Calculations with PBEsol in VASP 6.6.1 gave the net spin moments per atom of 17 crystals that contain iron. These values are collected in the table. All structures had first been relaxed with PBE. The mean atomic mass comes from the formula alone. No calculation is needed for it.

```
crystal               net moment per atom (μB)  mean atomic mass (u)
ScInFeS4 (Imma)                            0.6                  49.1
Na3LiFe4Se8 (P1)                           0.0                  58.2
Fe3Pt (Cu3Au type)                         2.1                  90.7
MnFeCo5Pt (Pmmm)                           1.8                  75.1
FeSb3 (Im-3)                               0.3                 105.3
FeCo (Fd-3m)                               2.1                  57.4
Sc2FeS4 (spinel)                           0.6                  39.1
Fe4Co3Ni (Cmmm)                            2.1                  57.4
FeB (Cmcm)                                 0.7                  33.3
MnFeCo2Ni2Pt2 (P4mm)                       1.4                  92.0
MnFeCo3Ni3 (P4mm)                          1.5                  58.0
Fe3Co2Pt (Cmmm)                            2.0                  80.1
FeO (R-3m)                                 0.0                  35.9
FeCoNi2Pd2Pt2 (Pmmm)                       1.0                 104.4
FeNi4Au2 (R-3m)                            0.7                  97.8
ScFeBi2O6 (R3)                             0.5                  61.5
FeCo (CsCl type)                           2.3                  57.4
```

8 crystals in the table contain cobalt. Their mean net spin moment per atom is 1.8 μB. The others average 0.6 μB. Here the mean atomic mass does not follow the net spin moment per atom in any clear pattern.